### Calculated maximum shift of a host atom and outward shift of the neighbours of silver vacancies

For 18 silver vacancies, the maximum shift of a host atom and outward shift of the neighbours were calculated in UPET with PET-MAD-S 1.6. The results are tabulated here.

| crystal | crystal structure | defect | max. shift of a host atom (Å) | mean outward shift of neighbours (Å) |
|---|---|---|---|---|
| Li2AgAuO2 | Fmmm | Ag vacancy, cell of 35 atoms | 0.1 | 0.126 |
| MgAg2 | C2/m | Ag vacancy (site 2 of 3), cell of 35 atoms | 0.1 | -0.030 |
| In2Ag3Au3 | Pmm2 | Ag vacancy (site 1 of 3), cell of 31 atoms | 0.2 | -0.051 |
| Ag3O4 | P2_1/c | Ag vacancy (site 2 of 2), cell of 27 atoms | 0.3 | 0.244 |
| NaAgSe | P4/nmm | Ag vacancy, cell of 23 atoms | 0.3 | 0.040 |
| NiAg2Sn | P4/nmm | Ag vacancy (13-fold site), cell of 31 atoms | 0.1 | -0.046 |
| Ag2F | CdI2 type | Ag vacancy, cell of 26 atoms | 0.1 | 0.063 |
| AlCu2Ag2 | I4mm | Ag vacancy (next to 8 Ag and 5 Cu), cell of 24 atoms | 0.1 | -0.041 |
| CaAg2P2 | I4/mmm | Ag vacancy, cell of 24 atoms | 0.1 | -0.092 |
| Li2InAg | F-43m | Ag vacancy, cell of 31 atoms | 0.1 | -0.038 |
| InAgSe2 | P4/nmm | Ag vacancy, cell of 31 atoms | 0.1 | 0.073 |
| Ag4SnBi | F-43m | Ag vacancy, cell of 23 atoms | 0.3 | -0.134 |
| CaAg | Cmcm | Ag vacancy, cell of 23 atoms | 0.1 | 0.006 |
| SrAg2 | Imma | Ag vacancy, cell of 23 atoms | 0.1 | 0.015 |
| Ta3Ag | Pm-3n | Ag vacancy, cell of 31 atoms | 0.0 | -0.045 |
| MgAg3 | I4/mmm | Ag vacancy (site 2 of 2), cell of 31 atoms | 0.1 | -0.041 |
| InAgS2 | Fdd2 | Ag vacancy, −1% biaxial strain in the (110) plane, cell of 31 atoms | 0.2 | -0.179 |
| GaCd2AgSe4 | Pmn2_1 | Ag vacancy, cell of 31 atoms | 0.3 | -0.165 |

No trend links the outward shift of the neighbours to the maximum shift of a host atom among the listed crystals. The largest outward shift of the neighbours belongs to the Ag vacancy in Ag3O4, at 0.244 Å. The smallest outward shift of the neighbours belongs to the Ag vacancy in InAgS2, at -0.179 Å.